## Table: minimum direct gap, effective hole mass and effective electron mass of crystals that contain gallium

This entry records the minimum direct gap, effective hole mass and effective electron mass of 14 crystals that contain gallium. The values came from LDA calculations run in SIESTA 5.4.2. Geometry: relaxed with PBE+D3(BJ) prior to the calculations recorded here.

| crystal | minimum direct gap (eV) | hole mass (mₑ) | electron mass (mₑ) |
|---|---|---|---|
| Ga2In2Se3S (P3m1) | 0.420 | 0.138 | 0.076 |
| GaIn3Se2S2 (R3m) | 0.426 | 0.160 | 0.085 |
| Ga2In2Se3S (Cm) | 0.417 | 0.145 | 0.086 |
| GaInSeS (R3m) | 0.567 | 0.190 | 0.103 |
| Ga5InSe4S2 (Cm) | 0.723 | 0.208 | 0.107 |
| AlGaIn2Se3S (P3m1) | 0.494 | 0.196 | 0.110 |
| Ga6TeSe3S2 (Cm) | 0.735 | 0.229 | 0.118 |
| GaInS2 (R3m) | 0.791 | 0.255 | 0.136 |
| Ga3SeS2 (C2/m) | 1.067 | 0.289 | 0.145 |
| Ga5InTe5Se (Cm) | 0.469 | 0.290 | 0.146 |
| Ga4SeS3 (P3m1) | 1.169 | 0.309 | 0.152 |
| Ga7InS8 (P3m1) | 1.200 | 0.351 | 0.165 |
| Ga2TeSe (Cm) | 0.693 | 0.282 | 0.165 |
| Ga3Te2Se (Cm) | 0.688 | 0.275 | 0.194 |

Crystals with a larger effective hole mass mostly had a larger minimum direct gap as well. One case ran the other way: Ga5InTe5Se, with the larger effective hole mass (0.290 mₑ against 0.208 mₑ for Ga5InSe4S2), had a minimum direct gap of 0.469 eV, smaller than the 0.723 eV of Ga5InSe4S2.

The mean minimum direct gap was 0.612 eV among the 9 crystals that contain indium and 0.870 eV among the rest. The minimum direct gap was largest for Ga7InS8 (1.200 eV) and smallest for Ga2In2Se3S (Cm) (0.417 eV). Similar effective hole mass did not mean similar minimum direct gap here. For Ga3SeS2 and Ga5InTe5Se the effective hole mass was 0.289 mₑ and 0.290 mₑ, while the minimum direct gap was 1.067 eV and 0.469 eV.

Calculations like these do not tell whether a crystal can be made. Some of the crystals listed exist only on paper.